## Calculated band gap, density and mean nearest-neighbour distance for crystals of space group R3

The table lists the band gap, density and mean nearest-neighbour distance of 17 crystals of space group R3, calculated with PBE in VASP. No calculation enters the mean atomic mass, which is fixed by the chemical formula.

| crystal | band gap (eV) | mean atomic mass (u) | density (g/cm³) | mean nearest-neighbour distance (Å) |
|---|---|---|---|---|
| Al5BN6 | 4.26 | 19.15 | 3.3 | 1.77 |
| Sc2Al3GaIn2O12 | 3.25 | 33.11 | 5.2 | 1.95 |
| ScAl2Ga2In3O12 | 2.49 | 38.74 | 5.9 | 1.97 |
| AgSn2SbO6 | 1.59 | 56.30 | 6.3 | 2.10 |
| MgZn2O3 | 1.45 | 33.84 | 4.6 | 1.99 |
| GaInO3 | 1.36 | 46.51 | 6.6 | 2.03 |
| Cd2SiSnO6 | 0.72 | 46.76 | 6.5 | 1.94 |
| HfAg2WS6 | 0.26 | 77.04 | 6.2 | 2.39 |
| ScTiFe2O6 | 0.00 | 30.05 | 4.6 | 1.97 |
| Al4Co3Ni | 0.00 | 42.93 | 5.8 | 2.39 |
| Co3WSi3Ge | 0.00 | 64.69 | 8.6 | 2.34 |
| Ti2ZnCuO6 | 0.00 | 32.07 | 5.0 | 1.91 |
| ZnCuSn2O6 | 0.00 | 46.23 | 6.5 | 2.06 |
| NbMn2AlS6 | 0.00 | 42.21 | 3.9 | 2.41 |
| ScCuSn2O6 | 0.00 | 44.19 | 5.9 | 2.06 |
| GaCuSn2O6 | 0.00 | 46.67 | 6.5 | 2.03 |
| In8As7P | 0.00 | 92.12 | 5.7 | 2.64 |

The mean atomic mass mostly increases together with the density. The trend does not hold for ZnCuSn2O6 and In8As7P. Although the density of ZnCuSn2O6 is higher (6.5 g/cm³ compared with 5.7 g/cm³), its mean atomic mass is lower, at 46.23 u against 92.12 u. The volume per atom of In8As7P, 26.65 Å³, exceeds that of ZnCuSn2O6, 11.85 Å³. This accounts for the lower density of In8As7P, even though its atoms are heavier.